### Crystals that contain oxygen compared by minimum direct gaps

For 13 crystals that contain oxygen, minimum direct gaps were computed using PBEsol in GPAW, and the results are collected below. The crystal structures were relaxed beforehand with r2SCAN. No calculation lies behind the mean atomic mass. It is fixed by the composition in the formula.

<table>
<tr><th>crystal</th><th>minimum direct gap (eV)</th><th>mean atomic mass (u)</th></tr>
<tr><td>Ba2Bi2O5 (P2_1/c)</td><td>1.98</td><td>85.85</td></tr>
<tr><td>SnPbO3 (cubic perovskite)</td><td>2.44</td><td>74.78</td></tr>
<tr><td>SrHf2PbO6 (P4/mmm)</td><td>3.24</td><td>74.78</td></tr>
<tr><td>Cu2PbO2 (C2/c)</td><td>0.78</td><td>73.26</td></tr>
<tr><td>SrBi2O6 (P-31m)</td><td>1.55</td><td>66.84</td></tr>
<tr><td>La2Lu2Y2O9 (P3m1)</td><td>3.66</td><td>63.30</td></tr>
<tr><td>Hf3TiO8 (P-43m)</td><td>3.41</td><td>59.28</td></tr>
<tr><td>LuYSc2O6 (R32)</td><td>3.48</td><td>44.98</td></tr>
<tr><td>LuNb2AlO8 (Cm)</td><td>3.31</td><td>42.98</td></tr>
<tr><td>GeSnO4 (Pnc2)</td><td>1.24</td><td>42.56</td></tr>
<tr><td>Sr3ZrTi2O9 (Cmmm)</td><td>2.42</td><td>39.59</td></tr>
<tr><td>MgZnO2 (Cm)</td><td>1.84</td><td>30.42</td></tr>
<tr><td>Ti2SiGeO8 (Imm2)</td><td>1.25</td><td>27.04</td></tr>
</table>

The minimum direct gap and the mean atomic mass do not follow each other in any clear way here. The minimum direct gap hardly separates SnPbO3 (2.44 eV) from Sr3ZrTi2O9 (2.42 eV), yet the mean atomic mass does: 74.78 u against 39.59 u.